## Calculated density and volume per atom of elemental crystals

Below are the density and volume per atom of 9 elemental crystals. All values come from LDA calculations run in the unnamed plane-wave code.

```
crystal  structure  density (g/cm³)  volume per atom (Å³)
Ni          P6/mmm             9.53                 10.23
Fe             bcc             8.91                 10.41
Zn             hcp             7.93                 13.69
Tc             fcc            11.64                 13.84
Ge        P6_3/mmc             5.44                 22.16
Nb         diamond             6.47                 23.85
In          I4/mmm             7.75                 24.62
Y              bcc             4.92                 29.99
Na           Pm-3n             1.14                 33.62
```

In general, the density is lower where the volume per atom is larger, with some exceptions. Against this trend, Tc has a larger volume per atom than Fe (13.84 Å³ and 10.41 Å³), but its density of 11.64 g/cm³ is higher than the 8.91 g/cm³ of Fe. Despite a larger volume per atom, Tc is denser than Fe. Its atoms weigh 97.00 u on average, those of Fe only 55.84 u, and with density being mean atomic mass over volume per atom, this explains the result. In the comparison of In with Ge, we found a further exception. Here In has the larger volume per atom (24.62 Å³ versus 22.16 Å³ for Ge), and still its density is higher (7.75 g/cm³ versus 5.44 g/cm³). Since density is mean atomic mass divided by volume per atom, the heavier atoms of In (114.82 u against 72.63 u for Ge) make it the denser of the two, despite its larger volume per atom. The highest density in the table belongs to Tc, at 11.64 g/cm³, and the lowest to Na, at 1.14 g/cm³.